**Density of states near the Fermi level and maximum atomic spin moment of point defects in crystals that contain iron**

We calculated the density of states near the Fermi level and maximum atomic spin moment of 11 point defects in crystals that contain iron with HSE06 in the unnamed plane-wave code. The table gives the values. The calculations started from crystal structures that had been relaxed with PBEsol.

```
crystal   crystal structure                                              defect  DOS within 0.4 eV of the Fermi level (states/eV per atom)  max. spin moment of an atom (μB)
Fe5SiB2              I4/mcm                          Al-doped, cell of 32 atoms                                                        0.3                             2.797
Fe6Ge2B               P-62m                        Ge vacancy, cell of 26 atoms                                                        0.3                             2.956
Fe11Si5               Pm-3m                          Sb-doped, cell of 32 atoms                                                        0.4                             2.974
Fe                      fcc          close pair of Ir dopants, cell of 27 atoms                                                        0.5                             3.035
Fe2Co3Ge              P-3m1                          Ni-doped, cell of 36 atoms                                                        0.1                             3.325
FeCo2Si             Heusler                          Al-doped, cell of 32 atoms                                                        0.1                             3.348
Zr6Al2Fe              P-62m  Fe-on-Zr antisite (13-fold site), cell of 27 atoms                                                        0.7                             3.403
Fe3Ge              P6_3/mmc                          Mn-doped, cell of 24 atoms                                                        0.4                             3.493
FeNi3            Cu3Au type                          Ir-doped, cell of 32 atoms                                                        0.2                             3.517
FeNiPt2              P4/mmm                                              25% Co                                                        0.3                             3.709
FePd3            Cu3Au type                          Mn-doped, cell of 32 atoms                                                        0.4                             4.374
```

The maximum atomic spin moment ranged from 2.797 μB for Al-doped Fe5SiB2 to 4.374 μB for Mn-doped FePd3, so these two crystals had the smallest and the largest maximum atomic spin moment in the set. The maximum atomic spin moment did not follow the density of states near the Fermi level in any clear way across these crystals. Splitting the table gave a mean maximum atomic spin moment of 3.040 μB for the 3 crystals that contain silicon and of 3.477 μB for the rest.